**Results for crystals of space group R3m: band gap and formation energy**

Calculations with PBEsol in SIESTA provided the band gap and formation energy of the 10 crystals of space group R3m collected in the following table. Unlike the other quantities, the mean atomic mass is determined by the formula alone and was not calculated.

| crystal | band gap (eV) | mean atomic mass (u) | formation energy (eV/atom) |
|---|---|---|---|
| TiSiC2 | 1.220 | 24.99 | -0.0890 |
| AlGaO3 | 2.858 | 28.94 | -2.4742 |
| ScGaO3 | 1.983 | 32.54 | -2.5895 |
| MgZnS2 | 2.534 | 38.45 | -1.1836 |
| Zn4Al7Ga | 0.000 | 43.34 | 0.1318 |
| Y2ScGaN4 | 0.473 | 43.56 | -1.6350 |
| GaInP2 | 0.764 | 61.62 | -0.2581 |
| ScNbCo2Sb2 | 0.953 | 83.21 | -0.6080 |
| Ga2In2GeTe5 | 0.000 | 107.97 | -0.2261 |
| Tl4TeSeC2 | 0.000 | 131.01 | 0.8679 |

The band gap and the mean atomic mass vary largely in opposite directions: a larger band gap usually coincides with a lower mean atomic mass. A counterexample is provided by ScNbCo2Sb2 and Zn4Al7Ga. With a band gap of 0.953 eV, ScNbCo2Sb2 exceeds the 0.000 eV of Zn4Al7Ga in this respect, yet its mean atomic mass is higher: 83.21 u, as opposed to 43.34 u for Zn4Al7Ga.

With PBEsol, computed band gaps tend to fall below those obtained by measurement.